Sulfur vacancies compared by defect formation energy, maximum shift of a host atom and outward shift of the neighbours

This brief covers 13 sulfur vacancies. For each, it gives defect formation energy, maximum shift of a host atom and outward shift of the neighbours. The values come from SevenNet-l3i5 calculations run in SevenNet 0.13.0.

| crystal | crystal structure | defect | defect formation energy (eV) | max. shift of a host atom (Å) | mean outward shift of neighbours (Å) |
|---|---|---|---|---|---|
| TaBiSN2 | P-6m2 | S vacancy (6-fold site), cell of 29 atoms | 0.77 | 0.10 | 0.1 |
| Pb5Se2S3 | R-3m | S vacancy (site 1 of 2), cell of 29 atoms | 1.71 | 0.11 | 0.1 |
| GaS | – | S vacancy, sheet, cell of 35 atoms | 0.80 | 0.29 | 0.3 |
| Na2S | antifluorite | S vacancy, cell of 47 atoms | 2.77 | 0.30 | 0.3 |
| LaSc2S4I | P4/mmm | S vacancy, cell of 31 atoms | 2.21 | 0.33 | 0.2 |
| Sb2Te2S | – | S vacancy, sheet, cell of 34 atoms | 0.26 | 0.35 | 0.2 |
| LiGaSeS | P3m1 | S vacancy, cell of 35 atoms | 1.40 | 0.40 | 0.3 |
| Zn3Be2SeS4 | R3m | S vacancy (site 4 of 4), cell of 39 atoms | 3.72 | 0.50 | -0.3 |
| Zn2Cd3SeS4 | R3m | S vacancy (site 2 of 4), cell of 29 atoms | 3.11 | 0.73 | 0.1 |
| Al2CdS4 | spinel | S vacancy, cell of 27 atoms | 2.88 | 0.73 | 0.0 |
| Zn4TeSeS2 | R3m | S vacancy (site 2 of 2), cell of 31 atoms | 3.58 | 0.87 | 0.0 |
| Zn5CdS6 | P3m1 | S vacancy (site 4 of 6), cell of 35 atoms | 3.79 | 0.91 | 0.0 |
| Mg3Cd3Te2S4 | Pm | S vacancy (next to 3 Cd and 1 Mg), cell of 23 atoms | 2.55 | 1.01 | -0.2 |

The trend is positive. A higher defect formation energy usually comes with a larger maximum shift of a host atom. Compare the S vacancy in Zn3Be2SeS4 with the S vacancy in Mg3Cd3Te2S4. The defect formation energy of the S vacancy in Zn3Be2SeS4 is higher, at 3.72 eV against 2.55 eV. The maximum shift of a host atom of the S vacancy in Zn3Be2SeS4 is smaller, at 0.50 Å against 1.01 Å. This breaks the trend. The 4 crystals that contain zinc have a mean defect formation energy of 3.55 eV. The others average 1.71 eV. The S vacancy in Zn3Be2SeS4 and the S vacancy in Zn5CdS6 have nearly the same defect formation energy: 3.72 eV and 3.79 eV. Their maximum shifts of a host atom differ clearly: 0.50 Å and 0.91 Å. The S vacancy in Zn5CdS6 has the highest defect formation energy in the table: 3.79 eV. The S vacancy in Sb2Te2S has the lowest: 0.26 eV.

The defect energies are for neutral defects. Atoms are exchanged with the pure elements.